Notes on Young's modulus and elastic constant C44 of crystals that contain oxygen

For 14 crystals that contain oxygen I calculated the Young's modulus and elastic constant C44 with SevenNet-l3i5, using SevenNet. The results are in the table.

```
crystal,structure,Young's modulus (GPa),C44 (GPa)
Ba2ZrSnO6,P4/mmm,222,84.89
La2LuScO6,R3,133,40.93
Mg2ZnGeO4,P4mm,51,1.14
TiVO4,P-42_1m,215,69.90
LaGd2YO6,P3m1,94,63.28
Sr2Ni2O5,P4/mmm,117,34.47
ScGaO3,P6_3cm,202,104.04
RbLaSn2O6,P4/mmm,211,76.46
Sc2AlInO6,P-6m2,171,79.28
Cu2SiSnO4,P-3m1,85,27.17
La2ScGaO6,Fm-3m,165,48.29
InAgO2,R-3m,78,11.29
MgCu2SiO4,P-3m1,111,24.57
LaScO3,R32,132,46.69
```

As a rule in this table, a higher Young's modulus goes together with a higher elastic constant C44. I note La2LuScO6 against LaGd2YO6 as an exception: the Young's modulus is 133 GPa vs. 94 GPa, so the Young's modulus of La2LuScO6 is higher, while its elastic constant C44, 40.93 GPa, is lower than the 63.28 GPa I get for LaGd2YO6. Ba2ZrSnO6 has the highest Young's modulus in the table, 222 GPa, and Mg2ZnGeO4 has the lowest Young's modulus, 51 GPa.